Collected here are 7 crystals that contain aluminium together with their band gap and volume per atom, as calculated in the unnamed plane-wave code with PBE+D4. The mean atomic mass listed here follows from the formula and is not an outcome of the calculations.

| crystal | structure | mean atomic mass (u) | band gap (eV) | volume per atom (Å³) |
|---|---|---|---|---|
| AlB3N4 | Imm2 | 14.4 | 2.3 | 10.19 |
| Al2AsP | P-4m2 | 40.0 | 1.4 | 21.44 |
| AlIn2BN4 | I-4 | 40.4 | 1.4 | 11.19 |
| Ba2Al4AsP3 | P2_1 | 55.0 | 1.0 | 23.91 |
| Al2TeSe | R3m | 65.1 | 1.0 | 27.37 |
| Al2AsN | P3m1 | 35.7 | 0.0 | 14.02 |
| Al2PN | P3m1 | 24.7 | 0.0 | 13.52 |

On the whole, the volume per atom is larger where the mean atomic mass is higher, although the rule is not strict. Not every pair fits, however. Compared with Al2AsN, AlIn2BN4 has the higher mean atomic mass, 40.4 u against 35.7 u, and still its volume per atom of 11.19 Å³ is smaller than the 14.02 Å³ of Al2AsN.

A mean volume per atom of 12.23 Å³ belongs to the 4 crystals that contain nitrogen, and one of 24.24 Å³ to all the others. At 27.37 Å³, the volume per atom of Al2TeSe is the largest in the table. At the other end stands AlB3N4, whose volume per atom of 10.19 Å³ is the smallest.